Calculated density and mean nearest-neighbour distance for crystals that contain tellurium

This entry lists 11 crystals that contain tellurium together with their density and mean nearest-neighbour distance, which I obtained from CHGNet 0.3.0 calculations in the chgnet package. Unlike the other columns, the mean atomic mass needs no calculation, since the formula fixes it.

| crystal | structure | density (g/cm³) | mean nearest-neighbour distance (Å) | mean atomic mass (u) |
|---|---|---|---|---|
| ReTe2 | Pa-3 | 10.344 | 2.69 | 147 |
| SnPb4Te4Se | Imm2 | 7.532 | 3.16 | 154 |
| Pb2TeS | P4/nmm | 7.457 | 2.86 | 144 |
| Hg5TeSeS3 | R3m | 7.406 | 2.64 | 131 |
| SnPbTeSe | R3m | 7.061 | 3.10 | 133 |
| SnPbTe2 | P4/mmm | 7.058 | 3.24 | 145 |
| Zn2CdTe3 | P3m1 | 5.488 | 2.71 | 104 |
| Zn3CdTe4 | P3m1 | 5.476 | 2.70 | 102 |
| Cd6TeSe2S3 | P31m | 5.055 | 2.61 | 88 |
| BeTe | zinc blende | 5.038 | 2.45 | 68 |
| Mg2Zn2CdTe5 | Imm2 | 4.735 | 2.75 | 93 |

The largest mean nearest-neighbour distance here belongs to SnPbTe2, at 3.24 Å. At the other end is BeTe, with 2.45 Å. As a rule, a higher mean atomic mass goes with a larger mean nearest-neighbour distance in this table. Compare ReTe2 with SnPbTeSe: the first has the higher mean atomic mass (147 u against 133 u) and still the smaller mean nearest-neighbour distance (2.69 Å against 3.10 Å). Hg5TeSeS3 and Mg2Zn2CdTe5 are another exception: Hg5TeSeS3 has the higher mean atomic mass (131 u against 93 u), yet its mean nearest-neighbour distance is smaller (2.64 Å against 2.75 Å). I note that ReTe2 and SnPbTe2 share nearly the same mean atomic mass (147 u, 145 u) but differ clearly in mean nearest-neighbour distance (2.69 Å, 3.24 Å).